Listed here are net spin moment per atom and band gap on the k-point mesh for 17 crystals of four elements. The values were obtained from calculations with r2SCAN in VASP. The calculations were performed on structures relaxed in advance with PBE+U. A gap below 0.1 eV counts as zero.

\begin{tabular}{lrrr}
\hline
crystal & structure & net moment per atom (μB) & gap on the k-point mesh (eV) \\
\hline
Na2Co2SeO6 & C2/m & 0.000 & 0.0 \\
Rb3LiMnO4 & C2/c & 0.333 & 0.0 \\
Li2La2Cr3O10 & Immm & 0.353 & 0.0 \\
CaLaV2O6 & P2\_1 & 0.025 & 0.0 \\
CaCrSnO5 & C2/c & 0.250 & 0.0 \\
Ti2Mn2ZnO8 & Cmce & 0.615 & 0.2 \\
CaMnNiO4 & Pmmn & 0.001 & 0.4 \\
Sr3NiRu2O9 & Cmcm & 0.400 & 0.6 \\
V2Tl2FeO8 & P4bm & 0.307 & 0.8 \\
LiNiOF & P4/nmm & 0.000 & 0.8 \\
VAsO4F & C2/c & 0.142 & 0.8 \\
La4ZnFeO8 & P1 & 0.286 & 1.0 \\
Li3CrFe2O6 & C2/m & 0.000 & 1.0 \\
Sr2InFeO5 & Ima2 & 0.000 & 1.1 \\
Mn2CoWO6 & R3 & 0.700 & 1.2 \\
Cs2HfCo3F12 & R-3m & 0.167 & 1.7 \\
Rb3V2CrO8 & P-3m1 & 0.000 & 2.3 \\
\hline
\end{tabular}

No consistent tendency links the band gap on the k-point mesh to the net spin moment per atom among the listed crystals. The mean net spin moment per atom is 0.412 μB for the 4 crystals that contain manganese and 0.148 μB for all others.